Table of net spin moments per atom: crystals of space group P4/mmm that contain oxygen

For this table we calculated the net spin moments per atom of 14 crystals of space group P4/mmm that contain oxygen, using PBE as implemented in VASP 6.6.1. Unlike the other columns, the mean atomic mass is worked out from the formula alone.

```
crystal	mean atomic mass (u)	net moment per atom (μB)
PrVSO2	51	0.74
SrFe2PbO6	50	0.73
KTi2FeO6	29	0.50
Ba2VRuO6	52	0.15
Ba2VSbO6	54	0.14
ZrTi2PbO6	49	0.14
Sr2TaRuO6	55	0.11
Ba2HfVO6	60	0.10
CuSn3O4	60	0.09
Ba2VBiO6	63	0.07
La3Al2RuO9	48	0.05
Ba2VAsO6	50	0.02
NiCuO2	39	0.00
CdNiO2	51	0.00
```

There is no consistent trend in the net spin moment per atom through Ba2VAsO6 0.02 μB, Ba2VSbO6 0.14 μB, Ba2VBiO6 0.07 μB, even though only one element changes, down a single group. If you compare mean atomic mass with net spin moment per atom row by row, no consistent trend shows up. SrFe2PbO6 and CdNiO2 have nearly the same mean atomic mass (50 u and 51 u), but their net spin moments per atom clearly differ: 0.73 μB against 0.00 μB.